In the table below are the change in volume per atom and distance to the site's neighbours of 8 point defects in crystals that contain germanium. These values were not taken from elsewhere but calculated by us with PBE in Quantum ESPRESSO.

\begin{tabular}{lrrrr}
\hline
crystal & crystal structure & defect & change in volume (\%) & mean distance to neighbours (Å) \\
\hline
Mg2Ge & antifluorite & Zn-doped, cell of 24 atoms & -1.01 & 2.75 \\
Ge2SnPb & P-4m2 & 12.5\% P & -0.15 & 2.74 \\
ZrHfGe2S2 & P4mm & P-doped, cell of 24 atoms & 0.09 & 2.69 \\
Cr3Ge & Pm-3n & 16.7\% V & 1.67 & 2.68 \\
Ba3Al3SiGe2 & R32 & As-doped, cell of 36 atoms & -0.04 & 2.56 \\
GePb2C & R3m & B-doped, cell of 28 atoms & -0.29 & 2.44 \\
SiGeN2O & Cm & S-doped, cell of 30 atoms & 2.53 & 2.28 \\
Si2GeC3 & P3m1 & P-doped, cell of 24 atoms & -0.65 & 1.91 \\
\hline
\end{tabular}

Of all the entries, S-doped SiGeN2O shows the largest change in volume per atom, namely 2.53 %, and Zn-doped Mg2Ge the smallest, namely -1.01 %. Within this set, the change in volume per atom does not follow the distance to the site's neighbours in any recognisable way. Although the distance to the site's neighbours of P-doped ZrHfGe2S2 (2.69 Å) is very close to that of Cr3Ge with 16.7% V (2.68 Å), the two differ clearly in change in volume per atom, with 0.09 % against 1.67 %.